Calculated values of the density of states near the Fermi level, maximum atomic spin moment and Fermi velocity are reported for 6 crystals of the CsCl type. Quantum ESPRESSO was used throughout, with rSCAN as the method. Prior to these calculations, all structures were relaxed at the PBE level. Unlike the other columns, the mean atomic mass is determined by the composition alone and was not calculated.

| crystal | DOS within 0.2 eV of the Fermi level (states/eV per atom) | max. spin moment of an atom (μB) | mean Fermi velocity (×10⁵ m/s) | mean atomic mass (u) |
|---|---|---|---|---|
| CoPt | 0.801 | 2.27 | 4.50 | 127.01 |
| RuMo | 1.066 | 0.78 | 4.93 | 98.51 |
| NiPd | 1.098 | 0.92 | 3.76 | 82.56 |
| FeCo | 0.249 | 3.21 | 7.69 | 57.39 |
| TiCo | 0.560 | 1.47 | 4.29 | 53.40 |
| CoSi | 0.273 | 0.98 | 4.62 | 43.51 |

Of all entries, FeCo shows the largest maximum atomic spin moment (3.21 μB) and RuMo the smallest (0.78 μB). A tendency for the maximum atomic spin moment to be smaller in crystals whose density of states near the Fermi level is higher can be seen in the table. An exception is found for CoPt and CoSi. The density of states near the Fermi level of CoPt is higher (0.801 states/eV per atom against 0.273 states/eV per atom), yet its maximum atomic spin moment is larger (2.27 μB against 0.98 μB).